**Band gap and formation energy of crystals that contain selenium**

The table lists the band gap and formation energy of 13 crystals that contain selenium, as calculated with r2SCAN in GPAW. Values of the mean atomic mass derive from the formula rather than from the calculations.

```
crystal      structure  band gap (eV)  mean atomic mass (u)  formation energy (eV/atom)
Sr3Te2Se         P-6m2          2.337                   100                      −2.055
Mg5PbSe4S2          Cm          1.819                    59                      −1.327
ZnIn2Se4          Aem2          1.394                    87                      −0.749
MgZnTeSe          P3m1          1.017                    74                      −0.883
Pb4Te3Se          C2/m          0.949                   161                      −0.537
GaInTeSe          Ima2          0.682                    98                      −0.345
Cd4HgTe3Se2       Imm2          0.632                   119                      −0.549
MgPb2Se2S         P3m1          0.626                   105                      −0.913
ZnCu2SnSe3S         P1          0.203                    73                      −0.504
WSe3            P6/mmm          0.000                   105                       0.147
HgPb2Se3          Immm          0.000                   142                      −0.480
Sn3TeSe2          Immm          0.000                   107                      −0.339
Cu3AsSe4         P-43m          0.000                    73                      −0.187
```

Where the band gap is larger, the formation energy is usually lower. This does not hold for Pb4Te3Se and MgPb2Se2S. The band gap of Pb4Te3Se is larger, 0.949 eV against 0.626 eV, while its formation energy is higher, −0.537 eV/atom against −0.913 eV/atom.